Below are 7 crystals that contain tellurium. For each, the Young's modulus and density of states near the Fermi level were calculated. The calculations used rVV10 in the unnamed code.

```
crystal             Young's modulus (GPa)  DOS within 0.2 eV of the Fermi level (states/eV per atom)
TaMoTe2S2 (P3m1)                     67.1                                                      0.580
Zr3Te5Se (R3)                        47.2                                                      0.280
Ga2Te2Se (R-3m)                      27.6                                                      0.412
WTe2 (CdI2 type)                     52.8                                                      0.376
VTe2 (P6_3/mmc)                      47.3                                                      0.332
NbWTe4 (P-6m2)                       58.1                                                      0.573
NbFeTe2Se2 (P-6m2)                   34.0                                                      0.915
```

The table shows no clear relation between the density of states near the Fermi level and the Young's modulus. The Young's modulus ranges from 27.6 GPa for Ga2Te2Se to 67.1 GPa for TaMoTe2S2.